We compute the lattice parameter a, Young's modulus, bulk modulus and elastic constant C44 of 10 crystals of the Cu3Au type with CHGNet 0.3.0, using the chgnet package, and collect the results in the table.

| crystal | a (Å) | Young's modulus (GPa) | bulk modulus (GPa) | C44 (GPa) |
|---|---|---|---|---|
| Mg3Al | 4.369 | 27.91 | 43 | 12.08 |
| Mg3Sc | 4.520 | 27.96 | 47 | 16.92 |
| Ni3Sb | 3.725 | 106.90 | 196 | 43.53 |
| NbIr3 | 3.935 | 120.55 | 261 | 55.40 |
| Cd3Pd | 4.256 | 32.24 | 84 | 13.78 |
| ZnPt3 | 3.934 | 82.47 | 209 | 35.20 |
| Ru3Mo | 3.861 | 100.38 | 268 | 66.59 |
| GaPt3 | 3.946 | 42.08 | 210 | 12.99 |
| Fe3Si | 3.522 | 85.43 | 64 | 78.51 |
| FeNi3 | 3.522 | 107.71 | 119 | 59.76 |

NbIr3 shows the highest Young's modulus in the table (120.55 GPa), while Mg3Al shows the lowest (27.91 GPa). Crystals with a higher Young's modulus mostly have a smaller lattice parameter a. NbIr3 and Fe3Si run against this tendency: NbIr3 has the higher Young's modulus of the two (120.55 GPa against 85.43 GPa), yet its lattice parameter a, 3.935 Å, is larger than that of Fe3Si, 3.522 Å.